**Table of outward shift of the neighbours, maximum shift of a host atom and defect formation energy for niobium vacancies**

Here we report calculated outward shift of the neighbours, maximum shift of a host atom and defect formation energy for 8 niobium vacancies. All values come from PET-OMat-S calculations run in UPET.

| crystal | crystal structure | defect | mean outward shift of neighbours (Å) | max. shift of a host atom (Å) | defect formation energy (eV) |
|---|---|---|---|---|---|
| Na2TaNbO6 | R3 | Nb vacancy, cell of 39 atoms | 0.257 | 0.339 | 16.0 |
| Nb2CrB2 | P4/mbm | Nb vacancy, cell of 29 atoms | -0.029 | 0.033 | 5.5 |
| HfNbO4 | P-42_1m | Nb vacancy, cell of 23 atoms | 0.178 | 0.281 | 4.2 |
| Ti3Nb2CN4 | Cm | Nb vacancy (next to 2 C and 4 N), cell of 29 atoms | 0.020 | 0.143 | 2.3 |
| Nb3Al | Pm-3n | Nb vacancy, cell of 31 atoms | 0.034 | 0.061 | 2.1 |
| Nb3CN2 | Immm | Nb vacancy (site 1 of 2), cell of 29 atoms | 0.042 | 0.227 | 1.7 |
| TaNb2CN2 | Immm | Nb vacancy, cell of 29 atoms | 0.026 | 0.267 | 1.0 |
| Nb2MoN3 | Cmcm | Nb vacancy, cell of 35 atoms | 0.087 | 0.097 | 0.8 |

Crystals with a larger outward shift of the neighbours mostly show a larger maximum shift of a host atom too, although not every pair need follow this. Compare the Nb vacancy in Nb2MoN3 and the Nb vacancy in TaNb2CN2. The Nb vacancy in Nb2MoN3 has the larger outward shift of the neighbours, 0.087 Å against 0.026 Å, yet the maximum shift of a host atom of the Nb vacancy in Nb2MoN3, at 0.097 Å, is smaller than the 0.267 Å of the Nb vacancy in TaNb2CN2. A second exception is the Nb vacancy in Nb3Al, which has a larger outward shift of the neighbours than the Nb vacancy in Ti3Nb2CN4 (0.034 Å against 0.020 Å), yet its maximum shift of a host atom is smaller than that of the Nb vacancy in Ti3Nb2CN4 (0.061 Å against 0.143 Å). Of all the entries, the Nb vacancy in Na2TaNbO6 reaches the largest outward shift of the neighbours (0.257 Å), while the Nb vacancy in Nb2CrB2 has the smallest outward shift of the neighbours (-0.029 Å).

Each defect is neutral, and its energy is defined for atoms exchanged with the pure elements.